For 13 nitrogen vacancies in crystals that contain nitrogen, the density of states near the Fermi level, outward shift of the neighbours, defect formation energy and maximum shift of a host atom were computed with Quantum ESPRESSO using PBEsol. The values are collected in the table below.

\begin{tabular}{lrrrrrr}
\hline
crystal & crystal structure & defect & DOS within 0.4 eV of the Fermi level (states/eV per atom) & mean outward shift of neighbours (Å) & defect formation energy (eV) & max. shift of a host atom (Å) \\
\hline
Hf4CN3 & R-3m & N vacancy (site 1 of 2), cell of 31 atoms & 0.251 & 0.0 & 3.5 & 0.041 \\
Hf8N5 & P-4m2 & N vacancy (site 1 of 4), cell of 25 atoms & 0.518 & 0.0 & 0.1 & 0.075 \\
Hf4N3 & R3m & N vacancy (site 1 of 3), cell of 27 atoms & 0.447 & 0.0 & 0.0 & 0.064 \\
VMo3N4 & P-3m1 & N vacancy (next to 6 Mo), cell of 31 atoms & 0.437 & 0.0 & 1.8 & 0.057 \\
Zr3N2 & R-3c & N vacancy, cell of 29 atoms & 0.562 & 0.1 & 0.0 & 0.058 \\
HfTiN2 & Pmmn & N vacancy (next to 2 Hf and 4 Ti), cell of 31 atoms & 0.380 & 0.1 & 3.3 & 0.111 \\
Ti5C2N3 & C2/m & N vacancy (site 2 of 2), cell of 29 atoms & 0.317 & 0.1 & 2.8 & 0.105 \\
ZrHfTi2N4 & Pmmm & N vacancy (next to 2 Hf and 4 Ti), cell of 31 atoms & 0.391 & 0.1 & 3.0 & 0.130 \\
TiMo7N8 & P3m1 & N vacancy (site 3 of 4), cell of 31 atoms & 0.429 & 0.0 & 2.0 & 0.088 \\
Ta5NbN6 & P-6 & N vacancy, cell of 35 atoms & 0.194 & 0.0 & 3.7 & 0.100 \\
Zr3TiN4 & Pm-3m & N vacancy (next to 2 Ti and 4 Zr), cell of 31 atoms & 0.384 & 0.1 & 3.2 & 0.146 \\
ZrTiN2 & R-3m & N vacancy, cell of 27 atoms & 0.396 & 0.1 & 3.1 & 0.121 \\
Ti5CN4 & C2/m & N vacancy (site 1 of 2), cell of 29 atoms & 0.366 & 0.1 & 2.8 & 0.113 \\
\hline
\end{tabular}

The highest density of states near the Fermi level in the table, 0.562 states/eV per atom, belongs to the N vacancy in Zr3N2, whereas the N vacancy in Ta5NbN6 has the lowest, 0.194 states/eV per atom. Crystals with a higher defect formation energy tend to have a lower density of states near the Fermi level. A comparison of the N vacancy in Zr3TiN4 with the N vacancy in Ti5C2N3 runs the other way. With 3.2 eV against 2.8 eV, the defect formation energy of the N vacancy in Zr3TiN4 is higher, while its density of states near the Fermi level, 0.384 states/eV per atom against 0.317 states/eV per atom, is higher. A mean density of states near the Fermi level of 0.311 states/eV per atom holds for the 3 crystals that contain carbon, and one of 0.414 states/eV per atom for all other entries.